Calculations with rVV10 in the unnamed plane-wave code provided the volume per atom and formation energy for the 10 crystals of space group Pm in the following table.

```
crystal      volume per atom (Å³)  formation energy (eV/atom)
Pb4TeSeS2                    30.9                      −0.545
HfTiTe6                      29.4                      −0.489
VMo3Te8                      26.1                      −0.191
PtMo3Te5Se3                  25.0                      −0.194
HfTiSe6                      23.1                      −0.863
Re2W2Se7S                    20.9                      −0.303
HfTiS6                       20.1                      −1.226
TaNbMo2S8                    19.1                      −1.060
Nb2SO3                       15.2                      −2.054
HfTiO6                       11.1                      −2.393
```

Where the volume per atom is larger, the formation energy is in most cases higher too. For Pb4TeSeS2 and PtMo3Te5Se3, the tendency is reversed. Although Pb4TeSeS2 has the larger volume per atom (30.9 Å³ against 25.0 Å³), its formation energy of −0.545 eV/atom is lower than that of PtMo3Te5Se3, −0.194 eV/atom. For volume per atom, the extremes are Pb4TeSeS2 with 30.9 Å³ and HfTiO6 with 11.1 Å³.